A table of density and band gap for crystals that contain rubidium

We worked through 8 crystals that contain rubidium in VASP, computing the density and band gap of each with PBEsol, and the results went into the table below.

```
crystal   structure  density (g/cm³)  band gap (eV)
RbAl6Au4      P-6m2            8.470           0.00
RbRe2O6       Fd-3m            6.845           0.00
RbInBrCl       P4mm            4.421           2.42
Cs3RbO2        R-3m            4.291           0.70
Rb6IBr5        C2/m            4.082           3.75
Rb3Bi      P6_3/mmc            4.044           0.00
Rb2BrCl      P4/mmm            3.151           4.48
RbNa3F4       Pm-3m            3.002           4.68
```

On the whole, density and band gap pulled in opposite directions here. Where the density was higher, the band gap was mostly smaller. An exception we marked was RbInBrCl. Its density of 4.421 g/cm³ was higher than the 4.044 g/cm³ of Rb3Bi, but its band gap of 2.42 eV came out larger than the 0.00 eV of Rb3Bi. Rb6IBr5 and Rb3Bi had nearly the same density, 4.082 g/cm³ and 4.044 g/cm³, but clearly different band gaps, 3.75 eV and 0.00 eV.